The table lists the volume per atom and density of 12 crystals that contain titanium, as calculated with PBEsol in VASP 6.6.1. The mean atomic mass is included for reference and follows from the formula rather than from the calculations.

| crystal | structure | volume per atom (Å³) | density (g/cm³) | mean atomic mass (u) |
|---|---|---|---|---|
| TiSb2 | I4/mcm | 20.97 | 7.7 | 97 |
| Ti2SiGe3 | C222_1 | 15.07 | 6.3 | 57 |
| Ti3W | Fm-3m | 15.89 | 8.6 | 82 |
| Ti2NbMoS8 | C2/m | 18.03 | 4.2 | 45 |
| Ti2SiGe | Pmma | 16.93 | 4.8 | 49 |
| TiSi3O8 | Immm | 8.51 | 4.2 | 22 |
| TiVW2Se8 | Cmm2 | 21.09 | 7.2 | 92 |
| TiTaB4 | P6/mmm | 8.70 | 8.7 | 45 |
| TiCdAsP | R3m | 24.16 | 4.6 | 67 |
| TiZn2 | I4/mmm | 14.42 | 6.9 | 60 |
| TiSi2O6 | I4/mmm | 8.28 | 4.5 | 22 |
| Ti3WSi4 | Pm | 14.26 | 6.4 | 55 |

- Where the mean atomic mass is higher, the volume per atom is mostly larger too.
- This tendency is not followed by TiZn2 and Ti2NbMoS8. Although TiZn2 has the higher mean atomic mass (60 u, compared with 45 u for Ti2NbMoS8), its volume per atom of 14.42 Å³ is smaller than the 18.03 Å³ of Ti2NbMoS8.
- A further exception is found for TiSb2 and TiCdAsP: the mean atomic mass of TiSb2 is higher (97 u against 67 u), yet its volume per atom is smaller (20.97 Å³ against 24.16 Å³).
- The volume per atom ranges from 8.28 Å³ for TiSi2O6 to 24.16 Å³ for TiCdAsP.
- The 5 crystals that contain silicon have a mean volume per atom of 12.61 Å³. For the others, the mean is 17.61 Å³.